## Values of outward shift of the neighbours, defect formation energy and maximum shift of a host atom obtained for point defects in crystals that contain copper

The following table contains the outward shift of the neighbours, defect formation energy and maximum shift of a host atom of 10 point defects in crystals that contain copper. These values were obtained by calculation with PET-OMat-S+D3(BJ), run in UPET.

```json
[
  {"crystal": "GaCuTe2", "crystal structure": "I-42d", "defect": "Te-on-Cu antisite, cell of 32 atoms", "mean outward shift of neighbours (Å)": 0.280, "defect formation energy (eV)": 2.003, "max. shift of a host atom (Å)": 1.344},
  {"crystal": "Cu3BiSe2ClO8", "crystal structure": "Pmmn", "defect": "Cu vacancy (site 1 of 2), cell of 29 atoms", "mean outward shift of neighbours (Å)": 0.153, "defect formation energy (eV)": 1.528, "max. shift of a host atom (Å)": 0.656},
  {"crystal": "CuP2", "crystal structure": "P2_1/c", "defect": "P vacancy (4-fold site), cell of 23 atoms", "mean outward shift of neighbours (Å)": -0.082, "defect formation energy (eV)": 2.296, "max. shift of a host atom (Å)": 0.412},
  {"crystal": "CuBiSeO", "crystal structure": "P4/nmm", "defect": "Se vacancy, cell of 31 atoms", "mean outward shift of neighbours (Å)": -0.340, "defect formation energy (eV)": 2.641, "max. shift of a host atom (Å)": 0.349},
  {"crystal": "Ti2AlCuO6", "crystal structure": "R3", "defect": "Al vacancy, cell of 39 atoms", "mean outward shift of neighbours (Å)": 0.179, "defect formation energy (eV)": 6.489, "max. shift of a host atom (Å)": 0.321},
  {"crystal": "Cu2ZnSnS4", "crystal structure": "I-42m", "defect": "Sn vacancy, cell of 31 atoms", "mean outward shift of neighbours (Å)": -0.231, "defect formation energy (eV)": 3.562, "max. shift of a host atom (Å)": 0.235},
  {"crystal": "Cu3TeS3Cl", "crystal structure": "R3m", "defect": "Cu vacancy, cell of 31 atoms", "mean outward shift of neighbours (Å)": -0.073, "defect formation energy (eV)": 0.365, "max. shift of a host atom (Å)": 0.152},
  {"crystal": "CuI", "crystal structure": "zinc blende", "defect": "Cu vacancy, cell of 31 atoms", "mean outward shift of neighbours (Å)": -0.125, "defect formation energy (eV)": -1.327, "max. shift of a host atom (Å)": 0.125},
  {"crystal": "ScAlCu2O4", "crystal structure": "P2/m", "defect": "Cu-on-Sc antisite, cell of 32 atoms", "mean outward shift of neighbours (Å)": -0.011, "defect formation energy (eV)": 7.320, "max. shift of a host atom (Å)": 0.076},
  {"crystal": "SrLuCuS3", "crystal structure": "Cmcm", "defect": "Cu vacancy, cell of 35 atoms", "mean outward shift of neighbours (Å)": 0.038, "defect formation energy (eV)": 0.430, "max. shift of a host atom (Å)": 0.061}
]
```

No clear relation between the outward shift of the neighbours and the maximum shift of a host atom was apparent in this table. The largest outward shift of the neighbours in the table was that of the Te-on-Cu antisite in GaCuTe2 (0.280 Å), and the smallest was that of the Se vacancy in CuBiSeO (-0.340 Å).

Defect energies were computed for neutral defects, with atoms exchanged against the pure elements.